# Computed distance to the site's neighbours and change in volume per atom across gallium-doped crystals that contain germanium

The table below lists the distance to the site's neighbours and change in volume per atom of 11 gallium-doped crystals that contain germanium. I calculate all values with PBEsol in VASP.

| crystal | crystal structure | defect | mean distance to neighbours (Å) | change in volume (%) |
|---|---|---|---|---|
| Si3Ge2 | R-3m | Ga-doped, cell of 30 atoms | 2.420 | 0.384 |
| Si2Ge3SnN8 | Pm | Ga-doped, cell of 28 atoms | 1.921 | 2.645 |
| SiGe | R3m | Ga-doped, +2.4% biaxial strain in the (0001) plane, cell of 32 atoms | 2.449 | 0.124 |
| Si3Ge | P3m1 | Ga-doped, cell of 36 atoms | 2.384 | -0.037 |
| WSiGe | I4mm | Ga-doped, cell of 27 atoms | 2.669 | 0.004 |
| Mn6Ni16Ge7 | Fm-3m | Ga-doped, cell of 29 atoms | 2.304 | 0.082 |
| Si5GeSn2 | P-42m | Ga-doped, cell of 32 atoms | 2.423 | -0.014 |
| Ge3Sn3N8 | Imm2 | Ga-doped, cell of 28 atoms | 2.017 | 0.544 |
| SiGeO4 | Cmmm | Ga-doped, +1% biaxial strain in the (001) plane, cell of 24 atoms | 1.940 | 1.962 |
| Si4GeC3 | P-43m | Ga-doped, cell of 32 atoms | 2.143 | 0.624 |
| SnGeSiC | P6_3mc | Ga-doped, cell of 32 atoms | 2.388 | -0.167 |

- Of all the crystals here, Ga-doped WSiGe comes out with the largest distance to the site's neighbours (2.669 Å), while Ga-doped Si2Ge3SnN8 has the smallest (1.921 Å).
- The distance to the site's neighbours and the change in volume per atom mostly run against each other. A larger distance to the site's neighbours usually comes with a smaller change in volume per atom.
- Against this tendency, Ga-doped SiGe has a larger distance to the site's neighbours than Ga-doped Si3Ge (2.449 Å against 2.384 Å) and yet a larger change in volume per atom (0.124 % against -0.037 %).